Tabulated density and shear modulus for crystals of space group Cm

Here we turn to 11 crystals of space group Cm. Their density and shear modulus, as listed in the table, come from calculations with PET-MAD-S 1.6 performed in UPET.

| crystal | density (g/cm³) | shear modulus (GPa) |
|---|---|---|
| Li4GeCS6 | 2.1 | 11.26 |
| Al6Sb5As | 4.1 | 28.90 |
| YAl4GaN6 | 4.1 | 86.25 |
| TiCu4GeS6 | 4.3 | 24.15 |
| Al3GaSb3As | 4.4 | 30.06 |
| YSc2AlN4 | 4.8 | 111.74 |
| Cd2Cu4Si2TeSe7 | 5.4 | 18.78 |
| WMoAsP3 | 8.1 | 111.13 |
| WMoSbP3 | 8.3 | 110.80 |
| TaNb3As2P2 | 8.3 | 96.63 |
| Zr2HfNb2N5 | 8.8 | 113.69 |

Crystals with a higher density tend to have a higher shear modulus as well. Counter to this trend, the density of Cd2Cu4Si2TeSe7 (5.4 g/cm³) is higher than that of YAl4GaN6 (4.1 g/cm³), and yet the shear modulus of Cd2Cu4Si2TeSe7 (18.78 GPa) is lower than that of YAl4GaN6 (86.25 GPa). No crystal in the table exceeds Zr2HfNb2N5 in density (8.8 g/cm³), and none falls below Li4GeCS6 (2.1 g/cm³). Of the crystals listed, 3 contain phosphorus. Their mean density is 8.2 g/cm³, against 4.8 g/cm³ for the remainder.